The following values of the maximum zone-centre phonon frequency without LO shift, mean nearest-neighbour distance, minimum optical phonon frequency and minimum direct gap refer to 7 crystals that contain phosphorus and were obtained from PBE calculations performed with Quantum ESPRESSO.

```
crystal            max. phonon at Γ, no LO shift (cm⁻¹)  mean nearest-neighbour distance (Å)  min. optical phonon at Γ (cm⁻¹)  minimum direct gap (eV)
Ca3PI3 (Pm-3m)                                      186                                3.099                               28                     1.34
KZnP (P6_3/mmc)                                     310                                2.736                               56                     0.88
Mg2PCl (P3m1)                                       338                                2.517                               76                     1.80
BeBi3PS4 (P-43m)                                    603                                2.428                             -115                     0.77
Bi4PClO4 (C2/m)                                     477                                2.403                              -27                     0.46
Al3InP4 (Amm2)                                      422                                2.402                               69                     1.52
BaNa2MgP2O8 (P-3)                                  1076                                1.809                               78                     5.26
```

- At the upper end of the mean nearest-neighbour distance values stands Ca3PI3, with 3.099 Å. At the lower end stands BaNa2MgP2O8, with 1.809 Å.
- A tendency can be seen for the mean nearest-neighbour distance to be smaller in those crystals whose maximum zone-centre phonon frequency without LO shift is higher.
- An exception is BeBi3PS4 compared with Al3InP4: its maximum zone-centre phonon frequency without LO shift is higher, 603 cm⁻¹ against 422 cm⁻¹, yet its mean nearest-neighbour distance, 2.428 Å, is larger than the 2.402 Å of Al3InP4.

An imaginary phonon frequency is shown in the table as a negative value. Such a frequency indicates that the structure does not represent a stable form. It should be kept in mind that calculations of this type say nothing about whether all of these crystals can be made. Some exist only on paper.